## Comparing substitution energy, change in volume per atom and distance to the site's neighbours across fluorine-doped crystals that contain oxygen

The table lists 14 fluorine-doped crystals that contain oxygen together with their substitution energy, change in volume per atom and distance to the site's neighbours. All values were calculated with PBEsol in the unnamed code.

```json
[
  {"crystal": "MnHO2", "crystal structure": "P2_1/c", "defect": "F-doped, cell of 32 atoms", "substitution energy (eV)": 0.13, "change in volume (%)": 1.5, "mean distance to neighbours (Å)": 1.5426},
  {"crystal": "SiGeO4", "crystal structure": "Cmmm", "defect": "F-doped, cell of 24 atoms", "substitution energy (eV)": 2.27, "change in volume (%)": 3.9, "mean distance to neighbours (Å)": 2.0083},
  {"crystal": "K3Ta2NbO9", "crystal structure": "P4/mmm", "defect": "F-doped, cell of 60 atoms", "substitution energy (eV)": -0.75, "change in volume (%)": 0.4, "mean distance to neighbours (Å)": 2.1786},
  {"crystal": "BaTiO3", "crystal structure": "Pmm2", "defect": "F-doped, +0.8% biaxial strain in the (100) plane, cell of 40 atoms", "substitution energy (eV)": -0.52, "change in volume (%)": 0.9, "mean distance to neighbours (Å)": 2.1518},
  {"crystal": "Zr2HfTiO8", "crystal structure": "P2", "defect": "F-doped, cell of 48 atoms", "substitution energy (eV)": 0.44, "change in volume (%)": 0.7, "mean distance to neighbours (Å)": 2.2222},
  {"crystal": "Ba2TiNbO6", "crystal structure": "P4/mmm", "defect": "F-doped, cell of 30 atoms", "substitution energy (eV)": -0.24, "change in volume (%)": 0.8, "mean distance to neighbours (Å)": 2.2031},
  {"crystal": "PbO2", "crystal structure": "Pbcn", "defect": "F-doped, cell of 24 atoms", "substitution energy (eV)": -2.01, "change in volume (%)": 2.1, "mean distance to neighbours (Å)": 2.3301},
  {"crystal": "Re3MoO12", "crystal structure": "P4/mmm", "defect": "F-doped, cell of 32 atoms", "substitution energy (eV)": -0.87, "change in volume (%)": 0.5, "mean distance to neighbours (Å)": 1.9763},
  {"crystal": "La2O3", "crystal structure": "P-3m1", "defect": "F-doped, cell of 30 atoms", "substitution energy (eV)": 0.90, "change in volume (%)": 0.4, "mean distance to neighbours (Å)": 2.4740},
  {"crystal": "HfNb3O8", "crystal structure": "Immm", "defect": "F-doped, cell of 24 atoms", "substitution energy (eV)": 0.37, "change in volume (%)": 0.7, "mean distance to neighbours (Å)": 2.2638},
  {"crystal": "TaNbO5", "crystal structure": "Pm", "defect": "F-doped, cell of 28 atoms", "substitution energy (eV)": -0.63, "change in volume (%)": 0.4, "mean distance to neighbours (Å)": 2.0229},
  {"crystal": "Ba3HfTi2O9", "crystal structure": "Cmm2", "defect": "F-doped, cell of 30 atoms", "substitution energy (eV)": 0.40, "change in volume (%)": -0.3, "mean distance to neighbours (Å)": 2.1204},
  {"crystal": "SrTiO3", "crystal structure": "I4/mcm", "defect": "F-doped, cell of 40 atoms", "substitution energy (eV)": -0.53, "change in volume (%)": 0.6, "mean distance to neighbours (Å)": 2.1055},
  {"crystal": "CaNi4O8", "crystal structure": "R-3m", "defect": "F-doped, cell of 26 atoms", "substitution energy (eV)": -1.02, "change in volume (%)": 0.0, "mean distance to neighbours (Å)": 2.0948}
]
```

The substitution energy is highest for F-doped SiGeO4 (2.27 eV) and lowest for F-doped PbO2 (-2.01 eV). We find no clear trend connecting substitution energy and change in volume per atom for these crystals. Two points apply to the defects. They are neutral, and their energies are for exchange of atoms with the pure elements.